Calculated maximum atomic spin moments of crystals of three elements

The maximum atomic spin moments of 10 crystals of three elements were obtained from optB86b-vdW calculations performed with VASP and are collected in the table. Prior to these calculations, the structures were relaxed with r2SCAN. The mean atomic mass is not a result of the calculations but follows directly from the chemical formula.

| crystal | structure | mean atomic mass (u) | max. spin moment of an atom (μB) |
|---|---|---|---|
| NbCrN2 | P3m1 | 43 | 1.73 |
| Sr2MnO3 | Immm | 46 | 3.13 |
| Sr2VO4 | I4/mmm | 41 | 0.75 |
| CoCu2Sn | Heusler | 76 | 0.85 |
| V3WO8 | Cmmm | 39 | 1.57 |
| BaCu3O4 | Cmmm | 49 | 0.23 |
| CaRhO3 | Cmcm | 38 | 0.57 |
| V2CrRh5 | Amm2 | 84 | 1.95 |
| LaNi4Pd | Cmmm | 80 | 0.28 |
| LaNi2Pd3 | Cmmm | 96 | 0.45 |

Of all entries, Sr2MnO3 has the largest maximum atomic spin moment and BaCu3O4 the smallest, with 3.13 μB and 0.23 μB respectively. No clear relation between the mean atomic mass and the maximum atomic spin moment is apparent in this table.